Listed below are 13 films with (101) faces together with their surface energy and mean nearest-neighbour distance. These values were obtained from calculations with PET-OMat-S performed in UPET.

| crystal | crystal structure | film | surface energy (J/m²) | mean nearest-neighbour distance (Å) |
|---|---|---|---|---|
| Bi2SO2(101) | I4/mmm | 3.7 Å | 0.270 | 2.282 |
| HfWO4(101) | P4/mmm | 11.6 Å | 1.060 | 2.161 |
| BaIr2B2(101) | I4/mmm | 3.7 Å | 1.376 | 2.278 |
| Sc3AlCu2(101) | P4/mmm | 9.2 Å | 1.441 | 2.762 |
| LaMn2Si2(101) | I4/mmm | 7.5 Å | 1.530 | 2.454 |
| Nb4Sn3(101) | I4/mmm | 10.6 Å | 1.560 | 2.828 |
| Zr2Zn(101) | I4/mmm | 9.5 Å | 1.659 | 2.922 |
| ZnIr2B2(101) | I4/mmm | 5.8 Å | 1.807 | 2.157 |
| Zr2Si(101) | I4/mcm | 10.3 Å | 1.878 | 2.733 |
| VMo4Si2Ge(101) | I4/mcm | 10.8 Å | 2.033 | 2.539 |
| Ta2Ni(101) | I4/mcm | 5.8 Å | 2.660 | 2.516 |
| Ni4Mo(101) | I4/m | 8.9 Å | 2.757 | 2.455 |
| CoMo2(101) | I4/mcm | 5.5 Å | 2.880 | 2.422 |

Of the crystals in the table, Zr2Zn(101) had the largest mean nearest-neighbour distance, at 2.922 Å, and ZnIr2B2(101) the smallest, at 2.157 Å. Ordering the crystals by mean nearest-neighbour distance did not bring their surface energy into any evident pattern. A similar mean nearest-neighbour distance did not imply a similar surface energy: Bi2SO2(101) and BaIr2B2(101), with 2.282 Å and 2.278 Å, had a surface energy of 0.270 J/m² and 1.376 J/m² respectively.